**Calculated ionisation energy and mean nearest-neighbour distance of films with (010) faces**

For 6 films with (010) faces, the table gives the ionisation energy and mean nearest-neighbour distance as calculated with r2SCAN. The calculations were run in the unnamed code.

\begin{tabular}{lrrrr}
\hline
crystal & crystal structure & film & ionisation energy (eV) & mean nearest-neighbour distance (Å) \\
\hline
La5As4P(010) & Immm & 12.2 Å & 3.81 & 3.021 \\
SrZnO2(010) & Pnma & 8.3 Å & 4.28 & 2.024 \\
Ag2SnTe2Se(010) & Cmc2\_1 & 20.1 Å & 5.08 & 2.679 \\
TaInO4(010) & P2/c & 11.6 Å & 7.29 & 1.948 \\
NbGaO4(010) & Cmmm & 6.7 Å & 7.56 & 1.922 \\
SiO2(010) & Pna2\_1 & 7.1 Å & 8.24 & 1.575 \\
\hline
\end{tabular}

- In this table, a higher ionisation energy mostly goes along with a smaller mean nearest-neighbour distance.
- One exception is Ag2SnTe2Se(010) compared with SrZnO2(010): its ionisation energy is higher, 5.08 eV against 4.28 eV, but its mean nearest-neighbour distance of 2.679 Å is larger than the 2.024 Å of SrZnO2(010).
- The highest ionisation energy in the table belongs to SiO2(010) (8.24 eV), and the lowest to La5As4P(010) (3.81 eV).